### Calculated Fermi velocity, density and formation energy of crystals of space group Pmm2

The Fermi velocity, density and formation energy of 10 crystals of space group Pmm2 were obtained from PBEsol calculations run in Quantum ESPRESSO 7.5, and the results are tabulated here.

```
crystal	mean Fermi velocity (×10⁵ m/s)	density (g/cm³)	formation energy (eV/atom)
ZrTiSiGe	3.682	6.033	-0.5921
ZnIn2Pd	8.672	9.104	-0.1882
CoPdGe2	2.971	9.320	-0.2452
TaRuP2	4.201	10.069	-0.6901
TaNbGe2	6.314	10.520	-0.2655
TaNbC2	3.543	10.921	-0.2310
Fe2NiPt	3.012	12.455	-0.0930
Ni3Ir	1.943	13.288	0.0498
ZnHg2Pd	9.160	13.665	-0.1218
NiIrRu2	3.108	14.588	0.0566
```

The highest formation energy in the table, 0.0566 eV/atom, was found for NiIrRu2. The lowest, −0.6901 eV/atom, was found for TaRuP2. The density tended to follow the formation energy. Crystals whose formation energy was higher generally showed a higher density. One counterexample was ZnIn2Pd, whose formation energy of −0.1882 eV/atom was higher than that of TaNbGe2, at −0.2655 eV/atom. Its density, 9.104 g/cm³, was nevertheless lower than the 10.520 g/cm³ found for TaNbGe2.